Calculated distance to the site's neighbours, change in volume per atom and density of states near the Fermi level of antimony-doped crystals that contain tin

The table gives distance to the site's neighbours, change in volume per atom and density of states near the Fermi level for 11 antimony-doped crystals that contain tin, calculated with r2SCAN in VASP.

| crystal | crystal structure | defect | mean distance to neighbours (Å) | change in volume (%) | DOS within 0.4 eV of the Fermi level (states/eV per atom) |
|---|---|---|---|---|---|
| ZrNi4Sn | F-43m | Sb-doped, cell of 24 atoms | 2.895 | 0.38 | 0.77 |
| MoSn3S8 | R-3m | Sb-doped, cell of 24 atoms | 2.620 | 0.66 | 0.39 |
| PtSn2 | fluorite | Sb-doped, cell of 24 atoms | 2.830 | 0.29 | 0.36 |
| Cu3Sn | P6_3/mmc | Sb-doped, cell of 24 atoms | 2.764 | 0.51 | 0.25 |
| NaSn5 | P-42_1m | Sb-doped, cell of 24 atoms | 3.388 | -0.04 | 0.22 |
| SiGeSn | P3m1 | Sb-doped, cell of 24 atoms | 2.629 | 0.38 | 0.20 |
| SiGe3Sn2 | P3m1 | Sb-doped, cell of 24 atoms | 2.658 | 0.92 | 0.19 |
| Si7Ge3Sn2 | P3m1 | Sb-doped, cell of 36 atoms | 2.576 | 0.03 | 0.19 |
| SiGeSn2 | R3m | Sb-doped, cell of 28 atoms | 2.744 | 0.23 | 0.17 |
| GeSn | P3m1 | Sb-doped, cell of 24 atoms | 2.854 | 2.83 | 0.16 |
| MgCu4Sn | F-43m | Sb-doped, cell of 24 atoms | 2.952 | 0.48 | 0.14 |

No clear pattern links the distance to the site's neighbours to the change in volume per atom among these crystals. The 4 crystals that contain silicon have a mean distance to the site's neighbours of 2.652 Å. The others average 2.900 Å.